This table covers minimum direct gaps for 12 crystals that contain tantalum. The numbers come from calculations. They were run in VASP 6.6.1 with HSE06. A separate method was used for the structures. They were relaxed with PBEsol first. The mean atomic mass is not a calculated result. It follows from the formula.

\begin{tabular}{lrr}
\hline
crystal & mean atomic mass (u) & minimum direct gap (eV) \\
\hline
NaTaSe3 (R3c) & 88.17 & 1.094 \\
Lu2TaNbO8 (P2) & 62.65 & 5.303 \\
TaAlO4 (Cmmm) & 45.32 & 3.411 \\
Ta2Pb3O8 (C2) & 85.50 & 4.169 \\
TaNb2VO10 (P-4) & 41.26 & 3.493 \\
TaSbO5 (Pmmm) & 54.67 & 2.788 \\
Ta2O5 (Cmmm) & 63.13 & 4.165 \\
Li2TaNbO6 (R-3) & 38.37 & 4.447 \\
TaAgO3 (R-3c) & 67.36 & 3.297 \\
TaVO5 (P2\_1/m) & 44.56 & 3.211 \\
Sr2ScTaO6 (P4/mmm) & 49.71 & 2.823 \\
Li2TaVO6 (R3) & 34.18 & 3.815 \\
\hline
\end{tabular}

Sort the crystals by minimum direct gap. The mean atomic mass then shows no clear order. The mean minimum direct gap is 4.414 eV for the 3 crystals that contain niobium. It is 3.197 eV for the remaining ones.